Crystals of three elements: calculated volume per atom and formation energy

For 11 crystals of three elements, the volume per atom and formation energy were calculated with PBE in VASP and are given in the table. The mean atomic mass follows from the chemical formula alone.

\begin{tabular}{lrrrr}
\hline
crystal & structure & volume per atom (Å³) & mean atomic mass (u) & formation energy (eV/atom) \\
\hline
SrAgBi & P6\_3/mmc & 30.98 & 135 & -0.616 \\
K3LuI6 & Fm-3m & 50.35 & 105 & -1.482 \\
Si4PbC5 & R3m & 11.96 & 38 & 0.250 \\
Mg2CrFe & P4/mmm & 16.76 & 39 & 0.428 \\
Dy4MgNi & F-43m & 26.08 & 122 & -0.214 \\
Ho12Mn2Pb3 & I4/mmm & 27.59 & 159 & -0.203 \\
LaCd4Ni2 & P4\_2/mnm & 20.44 & 101 & -0.183 \\
MnAuSi & Cm & 15.07 & 93 & -0.020 \\
Ta3Cr2Ga6 & Pmmn & 15.35 & 97 & -0.107 \\
Nb2NiSe6 & P4\_2/mnm & 22.33 & 80 & -0.477 \\
YV5Al7 & Imm2 & 16.42 & 41 & -0.235 \\
\hline
\end{tabular}

A larger volume per atom mostly goes with a lower formation energy in this table. Mg2CrFe and MnAuSi are one exception to this tendency: Mg2CrFe has the larger volume per atom (16.76 Å³ against 15.07 Å³), yet its formation energy is higher (0.428 eV/atom against -0.020 eV/atom).

Another exception concerns Ho12Mn2Pb3 and Nb2NiSe6. The volume per atom of Ho12Mn2Pb3 is larger (27.59 Å³ against 22.33 Å³), but its formation energy is higher (-0.203 eV/atom against -0.477 eV/atom for Nb2NiSe6). The highest formation energy in the table belongs to Mg2CrFe, at 0.428 eV/atom, and the lowest to K3LuI6, at -1.482 eV/atom.

With PBE, calculated volumes usually come out slightly too large. This makes the densities slightly too low.